For 6 crystals that contain copper, the densities of states near the Fermi level were calculated with PBE+D3 in GPAW 26.7.0 and collected in the table below. Before these calculations, all structures were relaxed with r2SCAN. Mean atomic masses were taken from the formulas, not from the calculations.

```
crystal	structure	mean atomic mass (u)	DOS within 0.2 eV of the Fermi level (states/eV per atom)
Cu2Pb	I4/mmm	111.43	0.40
In3CuAg2Sn2	Pm	107.65	0.43
InCu6Bi	Pmm2	88.13	0.28
GaCu6Bi	Pmm2	82.50	0.29
MgCu2	I4/mmm	50.47	0.33
NaCuO2	P4/mmm	29.63	0.84
```

The highest density of states near the Fermi level in the table belonged to NaCuO2 (0.84 states/eV per atom), the lowest to InCu6Bi (0.28 states/eV per atom). No clear connection between the mean atomic mass and the density of states near the Fermi level appeared in these data.